Films with (100) faces: calculated band gap and surface energy

Here I collect 6 films with (100) faces and give their band gap and surface energy, each calculated with r2SCAN using VASP.

```json
[
  {"crystal": "CuAg2Sn(100)", "crystal structure": "Pmmn", "film": "9.2 Å", "band gap (eV)": 0.000, "surface energy (J/m²)": 0.7},
  {"crystal": "Ti2Cu(100)", "crystal structure": "I4/mmm", "film": "4.3 Å", "band gap (eV)": 0.000, "surface energy (J/m²)": 2.3},
  {"crystal": "FeS2(100)", "crystal structure": "Pnnm", "film": "8.8 Å", "band gap (eV)": 0.000, "surface energy (J/m²)": 2.0},
  {"crystal": "SrBrF(100)", "crystal structure": "P4/nmm", "film": "4.2 Å", "band gap (eV)": 5.475, "surface energy (J/m²)": 0.3},
  {"crystal": "BaIrGe(100)", "crystal structure": "P4/nmm", "film": "4.2 Å", "band gap (eV)": 0.000, "surface energy (J/m²)": 0.8},
  {"crystal": "NiSi(100)", "crystal structure": "Pmmn", "film": "13.3 Å", "band gap (eV)": 0.000, "surface energy (J/m²)": 1.6}
]
```

The surface energy ranges from 0.3 J/m² for SrBrF(100) to 2.3 J/m² for Ti2Cu(100). As a tendency, the band gap falls as the surface energy rises in this table.